Computed Poisson's ratio and Debye temperature for crystals of space group P6_3mc that contain selenium

The table below lists the Poisson's ratio and Debye temperature of 6 crystals of space group P6_3mc that contain selenium, as calculated with Stillinger-Weber in LAMMPS 22 Jul 2025.

| crystal | Poisson's ratio | elastic Debye temperature (K) |
|---|---|---|
| ZnSe | 0.31 | 266.3 |
| Cd4HgSe5 | 0.27 | 233.3 |
| HgCdSe2 | 0.30 | 205.5 |
| ZnHgSe2 | 0.33 | 204.5 |
| Hg2SeS | 0.34 | 182.8 |
| Hg3TeSe2 | 0.34 | 152.8 |

On the whole, Poisson's ratio and Debye temperature move in opposite directions across the table, although individual crystals depart from this. This does not hold for ZnSe and Cd4HgSe5. The Poisson's ratio is 0.31 for ZnSe and 0.27 for Cd4HgSe5, while the Debye temperature is 266.3 K and 233.3 K, so the Debye temperature of ZnSe is higher. The values of Debye temperature are bounded by those of ZnSe and Hg3TeSe2, at 266.3 K and 152.8 K respectively.